Distance to the site's neighbours, change in volume per atom and substitution energy in tin-doped crystals

For 11 tin-doped crystals, distance to the site's neighbours, change in volume per atom and substitution energy were calculated with PET-OMAD-S+D3(BJ), using UPET 0.3.1. The table gives the results.

| crystal | crystal structure | defect | mean distance to neighbours (Å) | change in volume (%) | substitution energy (eV) |
|---|---|---|---|---|---|
| Sc4In3N7 | C2/m | Sn-doped, cell of 28 atoms | 2.22 | -0.219 | -0.1 |
| In2SbP | P-4m2 | Sn-doped, cell of 32 atoms | 2.73 | -0.017 | 0.7 |
| BiSb5Te6 | P3m1 | Sn-doped, cell of 36 atoms | 3.05 | 0.017 | -0.5 |
| In5As4P | R3m | Sn-doped, cell of 30 atoms | 2.61 | 0.292 | 0.3 |
| Al5GaSb6 | P3m1 | Sn-doped, cell of 36 atoms | 2.78 | 0.947 | 0.3 |
| Al3Ga2InAs3P3 | Cm | Sn-doped, cell of 36 atoms | 2.58 | 2.046 | 1.9 |
| SiC | R3m | Sn-doped, cell of 40 atoms | 2.06 | 2.393 | 3.1 |
| GaInCu2O4 | P-3m1 | Sn-doped, cell of 32 atoms | 2.12 | 2.849 | 1.1 |
| Ga3InCu4O8 | P2/m | Sn-doped, cell of 32 atoms | 2.09 | 2.886 | 1.5 |
| Ga3As2P | P3m1 | Sn-doped, cell of 24 atoms | 2.53 | 3.048 | 1.6 |
| SiGeO4 | P-42_1m | Sn-doped, cell of 24 atoms | 2.00 | 3.859 | 0.9 |

The table shows a tendency: a larger change in volume per atom goes mostly with a smaller distance to the site's neighbours. The tendency does not always hold. For Sn-doped Al5GaSb6, the change in volume per atom is larger than for Sn-doped Sc4In3N7 (0.947 % against -0.219 %), and still its distance to the site's neighbours is larger (2.78 Å against 2.22 Å). Of the crystals listed, 3 contain oxygen. For them the change in volume per atom averages 3.198 %. The remaining crystals average 1.063 %.